Platinum-doped crystals: substitution energy and change in volume per atom

The table lists the substitution energy and change in volume per atom of 16 platinum-doped crystals, calculated with PBEsol in VASP.

| crystal | crystal structure | defect | substitution energy (eV) | change in volume (%) |
|---|---|---|---|---|
| HfCo2 | cubic Laves | Pt-doped, cell of 24 atoms | -0.8 | 2.33 |
| ZrO2 | P2_1/c | Pt-doped, cell of 24 atoms | 9.9 | -0.19 |
| In2Ni | I4/mcm | Pt-doped, cell of 24 atoms | -0.8 | 1.31 |
| Co8Si7Ge | R3 | Pt-doped, cell of 32 atoms | 0.6 | 2.02 |
| Ag2O | P4_2/nnm | Pt-doped, −0.8% biaxial strain in the (001) plane, cell of 24 atoms | 0.8 | -2.78 |
| HfNi2Si2 | I4/mmm | Pt-doped, cell of 25 atoms | 0.0 | 1.94 |
| TiNiSi4 | P4/mmm | Pt-doped, cell of 24 atoms | 0.0 | 2.33 |
| CoNi3Si8 | Pmmm | Pt-doped, cell of 24 atoms | 0.1 | 2.99 |
| MgRh6As4 | P-6m2 | Pt-doped, cell of 33 atoms | 0.4 | 0.52 |
| CoSi2 | fluorite | Pt-doped, cell of 24 atoms | 0.2 | 2.96 |
| SrLiTiH6 | F-43m | Pt-doped, cell of 36 atoms | -2.7 | -1.45 |
| SrPd2Ge2 | I4/mmm | Pt-doped, cell of 25 atoms | -0.1 | -0.08 |
| CuRh2Se4 | spinel | Pt-doped, cell of 28 atoms | 0.1 | 0.79 |
| KFe2As2 | I4/mmm | Pt-doped, cell of 25 atoms | -0.7 | 2.35 |
| IrRu5 | R32 | Pt-doped, cell of 24 atoms | 0.3 | 0.25 |
| Co2Mo | cubic Laves | Pt-doped, cell of 24 atoms | 0.2 | 2.31 |

The change in volume per atom is largest for Pt-doped CoNi3Si8 (2.99 %) and smallest for Pt-doped Ag2O (-2.78 %). No clear connection between the substitution energy and the change in volume per atom appears in these data. Of the crystals, 5 contain cobalt. Their mean change in volume per atom is 2.52 %, compared with 0.45 % for the remainder. All defects are neutral. Their energies refer to atoms exchanged with the pure elements.